This table brings together 10 crystals of the CdI2 type and their lattice parameter c and mean nearest-neighbour distance. The numbers come from AM05 calculations run in SIESTA 5.4.2. We did not calculate the mean atomic mass. It is simply worked out from the chemical formula.

<table>
<tr><th>crystal</th><th>mean atomic mass (u)</th><th>c (Å)</th><th>mean nearest-neighbour distance (Å)</th></tr>
<tr><td>NbMo2</td><td>94.94</td><td>6.2181</td><td>2.6747</td></tr>
<tr><td>Ag2F</td><td>78.25</td><td>5.7147</td><td>2.4579</td></tr>
<tr><td>CoTe2</td><td>104.71</td><td>5.4660</td><td>2.5389</td></tr>
<tr><td>NiTe2</td><td>104.63</td><td>5.2381</td><td>2.5803</td></tr>
<tr><td>PtTe2</td><td>150.09</td><td>5.2232</td><td>2.7155</td></tr>
<tr><td>Li2F</td><td>10.96</td><td>5.0810</td><td>2.0535</td></tr>
<tr><td>Nb2C</td><td>65.94</td><td>4.9461</td><td>2.1806</td></tr>
<tr><td>Ta2C</td><td>124.64</td><td>4.9169</td><td>2.1748</td></tr>
<tr><td>V2C</td><td>37.96</td><td>4.4840</td><td>2.0077</td></tr>
<tr><td>WMo2</td><td>125.25</td><td>2.7194</td><td>2.7168</td></tr>
</table>

Looking down the lattice parameter c column, the largest value belongs to NbMo2 (6.2181 Å) and the smallest to WMo2 (2.7194 Å). Knowing the mean nearest-neighbour distance of a crystal here tells you little about its lattice parameter c.